The table below gives the mean nearest-neighbour distance, effective electron mass and minimum direct gap of 6 crystals that contain caesium, calculated with PW91 in SIESTA. Unlike the other columns, the mean atomic mass needs no calculation, since the formula alone fixes it.

```json
[
  {"crystal": "CsSbF6", "structure": "R-3", "mean nearest-neighbour distance (Å)": 2.10, "electron mass (mₑ)": 1.035, "mean atomic mass (u)": 46.08, "minimum direct gap (eV)": 4.43},
  {"crystal": "Cs5RbBr6", "structure": "P2/m", "mean nearest-neighbour distance (Å)": 3.71, "electron mass (mₑ)": 0.331, "mean atomic mass (u)": 102.45, "minimum direct gap (eV)": 4.40},
  {"crystal": "CsRbCd2F6", "structure": "Fm-3m", "mean nearest-neighbour distance (Å)": 2.45, "electron mass (mₑ)": 0.414, "mean atomic mass (u)": 55.72, "minimum direct gap (eV)": 3.27},
  {"crystal": "CsAgCl2", "structure": "P-3m1", "mean nearest-neighbour distance (Å)": 3.01, "electron mass (mₑ)": 0.359, "mean atomic mass (u)": 77.92, "minimum direct gap (eV)": 2.80},
  {"crystal": "Cs2S3", "structure": "Cmc2_1", "mean nearest-neighbour distance (Å)": 2.66, "electron mass (mₑ)": 0.678, "mean atomic mass (u)": 72.40, "minimum direct gap (eV)": 1.38},
  {"crystal": "Cs2Rb2Se3S3", "structure": "Cm", "mean nearest-neighbour distance (Å)": 2.77, "electron mass (mₑ)": 0.631, "mean atomic mass (u)": 76.98, "minimum direct gap (eV)": 0.98}
]
```

If we sort the table by mean nearest-neighbour distance, Cs5RbBr6 comes out on top with 3.71 Å and CsSbF6 at the bottom with 2.10 Å. Here the order by mean atomic mass and the order by mean nearest-neighbour distance are identical for every crystal in the table.